The table below covers 13 crystals that contain antimony. For each one it gives the density and minimum optical phonon frequency as I computed them with PBE+D3(BJ) in VASP.

```
crystal	density (g/cm³)	min. optical phonon at Γ (cm⁻¹)
SbBr3 (R-3)	4.454	39.07
AlGaSbAs (R3m)	4.732	52.14
Sb2S3 (C2/m)	4.735	39.83
LiSbO2 (P4mm)	4.812	250.83
BiSbI6 (P312)	5.473	34.05
SbSeBr (Pnma)	5.514	24.96
CuSbPBr (P3m1)	5.709	33.41
BiSb3Te2Se4 (Pm)	6.678	37.49
BiSb3Te6 (Pm)	6.932	38.75
BiSbTe2Se (P2/m)	7.177	43.56
Bi2Sb2Te5Se (C2/m)	7.213	34.78
AuSbS2 (P4mm)	7.383	58.41
TaSbC2 (R3m)	7.486	70.26
```

I can't see any clear relation between the minimum optical phonon frequency and the density in this table.